Listed here are 16 point defects in crystals that contain sulfur together with their change in volume per atom, maximum gap near the Fermi level and distance to the site's neighbours. The values were computed with optB88-vdW in CP2K.

| crystal | crystal structure | defect | change in volume (%) | max. gap near the Fermi level (eV) | mean distance to neighbours (Å) |
|---|---|---|---|---|---|
| Mo2SeS3 | P3m1 | P-doped, cell of 24 atoms | -1.23 | 0.3 | 2.43 |
| Pb2SeS | R-3m | Cl-doped, cell of 28 atoms | 0.41 | 0.6 | 3.23 |
| Mo4Se5S3 | Cm | 10% P | -1.36 | 0.4 | 2.42 |
| WTeS | P-3m1 | As-doped, −2.25% biaxial strain in the (0001) plane, cell of 24 atoms | -1.52 | 0.3 | 2.58 |
| WS2 | P6_3/mmc | Lu-doped, cell of 24 atoms | 3.19 | 0.4 | 2.55 |
| WMo3Se3S5 | Pm | Cl-doped, cell of 24 atoms | 0.24 | 0.5 | 2.57 |
| ZrHf2S6 | P-3m1 | I-doped, cell of 36 atoms | 2.16 | 0.7 | 2.96 |
| W2TeSe2S | P3m1 | P-doped, cell of 24 atoms | -1.01 | 0.2 | 2.43 |
| CdPbTeS | R3m | Bi-doped, cell of 28 atoms | 0.28 | 0.4 | 3.09 |
| WMoSe3S | P3m1 | Br-doped, cell of 36 atoms | -0.17 | 0.5 | 2.68 |
| K2SnAs2S6 | P-3 | Cd-doped, cell of 33 atoms | 0.27 | 1.1 | 2.59 |
| WMoS4 | Pmma | P-doped, cell of 24 atoms | -0.53 | 0.5 | 2.43 |
| HfS2 | CdI2 type | 16.7% N, +3% biaxial strain in the (0001) plane | -5.67 | 1.8 | 2.05 |
| Cd6Se5S | Cm | 10% Cl | 1.50 | 0.4 | 2.82 |
| SnPbTeS | R3m | I-doped, cell of 28 atoms | 0.93 | 0.5 | 3.43 |
| WSeS | P3m1 | 25% As | -0.61 | 0.4 | 2.65 |

A larger change in volume per atom mostly goes together with a larger distance to the site's neighbours in this table. An exception is found in Lu-doped WS2 and Bi-doped CdPbTeS: the change in volume per atom of Lu-doped WS2 is larger (3.19 % against 0.28 %), but its distance to the site's neighbours of 2.55 Å is smaller than the 3.09 Å of Bi-doped CdPbTeS. The mean distance to the site's neighbours is 3.25 Å among the 3 crystals that contain lead and 2.55 Å among the remainder.